For 18 films with (11-20) faces, the mean nearest-neighbour distance and band gap were calculated with PBE in VASP, and the results are collected in the following table.

```
crystal            crystal structure                    film  mean nearest-neighbour distance (Å)  band gap (eV)
Ni2Ru2SiGe(11-20)               P3m1                   8.2 Å                                 2.43            0.0
Hf2PN(11-20)                    R-3m                   5.1 Å                                 2.32            0.0
Sc2Al(11-20)                       –  7 Å, Sc at the surface                                 2.91            0.0
CoRh(11-20)                  WC type                   8.0 Å                                 2.48            0.0
Si2Pb(11-20)                    P3m1                   4.2 Å                                 2.50            0.6
CdSnP2(11-20)                    R3m                   4.2 Å                                 2.48            1.3
RbLuSe2(11-20)                  R-3m                   4.2 Å                                 2.90            2.5
FeNi(11-20)                  WC type                   7.5 Å                                 2.44            0.0
Ag(11-20)                        hcp                   7.3 Å                                 2.84            0.0
CrN(11-20)                   WC type                   9.4 Å                                 1.97            0.0
Ru(11-20)                        hcp                   6.8 Å                                 2.58            0.0
GeTe(11-20)                      R3m                   8.4 Å                                 2.81            0.7
B2PN(11-20)                      R3m                   8.7 Å                                 1.64            0.3
BaNa9(11-20)                   P-6m2                   7.8 Å                                 3.63            0.0
ZnTe(11-20)                 wurtzite                   4.4 Å                                 2.59            2.7
GaInN2(11-20)                   R-3m                   6.3 Å                                 2.03            0.0
Al3Ni(11-20)                    R-3m                   5.7 Å                                 2.48            0.0
Be2Cd2TeS3(11-20)               P3m1                   9.8 Å                                 2.29            1.3
```

For these crystals, knowledge of the mean nearest-neighbour distance gives no clear indication of the band gap. The crystals CdSnP2(11-20) and FeNi(11-20) have nearly the same mean nearest-neighbour distance (2.48 Å and 2.44 Å), yet their band gaps differ clearly (1.3 eV and 0.0 eV). The values of the mean nearest-neighbour distance extend from 1.64 Å, obtained for B2PN(11-20), up to 3.63 Å, obtained for BaNa9(11-20).